## Calculated work function and density of states near the Fermi level for films that contain nickel

For 8 films that contain nickel we calculated the work function and density of states near the Fermi level with PBE in SIESTA 5.4.2, and the table collects those values.

```
crystal          crystal structure                     film  work function (eV)  DOS within 0.2 eV of the Fermi level (states/eV per atom)
BeAlNi3Si(010)                   –  12 Å, Si at the surface                4.84                                                        0.5
CoNiSi2(110)                  Pmm2                    4.4 Å                4.79                                                        0.8
NiIrSi2(100)                Pmn2_1                    7.0 Å                4.63                                                        0.5
NiPdTeSe(11-20)               P3m1                    4.0 Å                4.59                                                        1.2
NiPd2IrGe2(001)              P-4m2                   12.9 Å                4.51                                                        0.5
AlNi2Sb(110)                  Pmm2                    9.6 Å                4.25                                                        0.5
NiCuRu2(11-20)                R-3m                    6.5 Å                4.24                                                        1.4
ZrNiSi2(100)                Pmn2_1                    7.7 Å                3.83                                                        0.4
```

The density of states near the Fermi level spans from 0.4 states/eV per atom for ZrNiSi2(100) up to 1.4 states/eV per atom for NiCuRu2(11-20). Knowing the density of states near the Fermi level of a crystal in this table doesn't really tell you much about its work function. Take the 4 crystals that contain silicon. Their mean density of states near the Fermi level is 0.6 states/eV per atom. For the remaining crystals it's 0.9 states/eV per atom.